The table below lists the maximum atomic spin moment and density of states near the Fermi level of 17 point defects in crystals that contain vanadium. All values were calculated with PBE+D3(BJ) in the unnamed plane-wave code.

```
crystal    crystal structure                                                                defect  max. spin moment of an atom (μB)  DOS within 0.4 eV of the Fermi level (states/eV per atom)
VSe2               CdI2 type  Sb-doped, +1.5% biaxial strain in the (0001) plane, cell of 24 atoms                             0.912                                                       0.66
Nb3VSe8                 P3m1                      V-on-Nb antisite (site 3 of 3), cell of 36 atoms                             0.998                                                       0.62
VGaTe4                  P2/m            Ga-on-Te antisite (next to 1 Ga and 2 V), cell of 24 atoms                             1.511                                                       0.57
VSeS                   P-6m2                             S vacancy (site 1 of 2), cell of 35 atoms                             0.700                                                       0.54
VMoTe2S2                P3m1                                    V-on-Mo antisite, cell of 24 atoms                             0.648                                                       0.49
ZrVS4                  P-6m2     P-doped, +1% biaxial strain in the (0001) plane, cell of 24 atoms                             0.769                                                       0.48
NbVSnS6                   Cm                   S vacancy (next to 2 Nb and 1 Sn), cell of 26 atoms                             0.918                                                       0.46
Ti2VSe2S4               P3m1                                            Sb-doped, cell of 36 atoms                             0.963                                                       0.45
VMoTeS3                 P3m1                                    S-on-Mo antisite, cell of 24 atoms                             0.442                                                       0.45
VBiP2Br2                  Pm                            Br vacancy (2-fold site), cell of 23 atoms                             0.871                                                       0.44
HfVS4                   C2/m                                    Hf-on-V antisite, cell of 36 atoms                             0.936                                                       0.42
V2W2SeS7                  Pm                                            Fe-doped, cell of 24 atoms                             0.496                                                       0.41
VWSeS3                  P3m1                                          Se vacancy, cell of 23 atoms                             0.638                                                       0.37
VMo3S8                  Imm2                                            Sc-doped, cell of 24 atoms                             0.094                                                       0.33
VWSe2S2                 P3m1                      Se-on-S antisite (next to 3 V), cell of 24 atoms                             0.675                                                       0.29
VWMo2S8                 Imm2                             S vacancy (site 2 of 4), cell of 23 atoms                             0.371                                                       0.23
VMoS4                  P-6m2                                            Fe-doped, cell of 24 atoms                             0.000                                                       0.16
```

The maximum atomic spin moment is largest for the Ga-on-Te antisite in VGaTe4 (1.511 μB). It is smallest for Fe-doped VMoS4 (0.000 μB). Crystals with a larger maximum atomic spin moment tend to have a higher density of states near the Fermi level as well. One exception is the Hf-on-V antisite in HfVS4. Its maximum atomic spin moment of 0.936 μB exceeds the 0.648 μB of the V-on-Mo antisite in VMoTe2S2, but its density of states near the Fermi level (0.42 states/eV per atom) is lower than that of the V-on-Mo antisite in VMoTe2S2 (0.49 states/eV per atom). The comparison of Sb-doped Ti2VSe2S4 and the S vacancy in VSeS likewise runs against the tendency. Sb-doped Ti2VSe2S4 has a maximum atomic spin moment of 0.963 μB, which is larger than the 0.700 μB of the S vacancy in VSeS. Its density of states near the Fermi level of 0.45 states/eV per atom is nevertheless lower than the 0.54 states/eV per atom of the S vacancy in VSeS. For the 5 crystals that contain molybdenum, the mean maximum atomic spin moment is 0.311 μB. It is 0.866 μB for all other crystals.